For 15 films that contain germanium, the electron affinity, minimum direct gap and ionisation energy were calculated with PBEsol using GPAW. The results are tabulated below.

| crystal | crystal structure | film | electron affinity (eV) | minimum direct gap (eV) | ionisation energy (eV) |
|---|---|---|---|---|---|
| GeSe(11-20) | R3m | 21.5 Å | 4.272 | 0.4 | 4.671 |
| GeSnTe2(110) | P4/mmm | 12.2 Å | 3.853 | 0.5 | 4.178 |
| SiGe(010) | Ama2 | 22.2 Å, H-capped | 3.934 | 0.6 | 4.497 |
| GeSn3C2(11-20) | P3m1 | 3.8 Å | 4.196 | 0.7 | 4.822 |
| Si2GeC(010) | Cm | 3.4 Å | 4.085 | 0.9 | 4.936 |
| Si3Ge(001) | P2/m | 6.7 Å, H-capped | 3.632 | 1.0 | 4.580 |
| MgGeP2(110) | I-42d | 8.2 Å | 4.413 | 1.0 | 5.421 |
| CdGeP2(110) | I-42d | 4.0 Å | 4.424 | 1.2 | 5.658 |
| GeSnO4(010) | P2_1/c | 9.3 Å | 6.361 | 1.7 | 8.093 |
| Ge2SnC3(010) | Imm2 | 10.0 Å, H-capped | 2.451 | 1.8 | 4.282 |
| Si2Ge(11-20) | P-3m1 | 3.9 Å, H-capped | 3.013 | 2.0 | 5.006 |
| Zn2GeO4(110) | I-42d | 7.6 Å | 5.266 | 2.3 | 7.484 |
| GeO2(0001) | P3_121 | 13.3 Å | 5.055 | 3.5 | 8.338 |
| TiGeO4(100) | Imm2 | 5.6 Å | 4.150 | 3.9 | 7.910 |
| HfGeO4(001) | I4_1/a | 10.4 Å | 3.819 | 3.9 | 7.589 |

In most cases, a crystal with a larger minimum direct gap also showed a higher ionisation energy. One case ran the other way: Ge2SnC3(010), with the larger minimum direct gap (1.8 eV against 0.9 eV for Si2GeC(010)), had an ionisation energy of 4.282 eV, lower than the 4.936 eV of Si2GeC(010). The comparison of Zn2GeO4(110) with GeSnO4(010) likewise gave an exception. With 2.3 eV, Zn2GeO4(110) had the larger minimum direct gap (1.7 eV for GeSnO4(010)), but its ionisation energy (7.484 eV) was lower than that of GeSnO4(010) (8.093 eV).